### Data set: films with (100) faces and their surface energy and density of states near the Fermi level

Each row of the table is one of 7 films with (100) faces. The columns give surface energy and density of states near the Fermi level, calculated with optB88-vdW and the program CP2K.

```
crystal        crystal structure    film  surface energy (J/m²)  DOS within 0.2 eV of the Fermi level (states/eV per atom)
Sr2Pb3(100)               P4/mbm  12.6 Å                   0.57                                                      0.569
SrPd2As2(100)             I4/mmm   4.4 Å                   0.81                                                      0.414
NiCu5(100)                  C2/m   8.2 Å                   1.57                                                      0.455
PdSi(100)                   Pnma  11.1 Å                   1.72                                                      0.425
HfH2(100)                 I4/mmm   8.7 Å                   2.16                                                      0.366
ZrSi(100)                   Pnma  13.9 Å                   2.48                                                      0.560
HfSi(100)                   Pnma   3.5 Å                   2.52                                                      0.813
```

The surface energy ranges from 0.57 J/m² for Sr2Pb3(100) to 2.52 J/m² for HfSi(100). So HfSi(100) has the highest value, and Sr2Pb3(100) has the lowest. Does the surface energy follow the density of states near the Fermi level? For these crystals, no clear pattern emerges. For Sr2Pb3(100) and ZrSi(100), the density of states near the Fermi level is almost the same, at 0.569 states/eV per atom and 0.560 states/eV per atom. The surface energy is clearly different. It is 0.57 J/m² for Sr2Pb3(100) and 2.48 J/m² for ZrSi(100).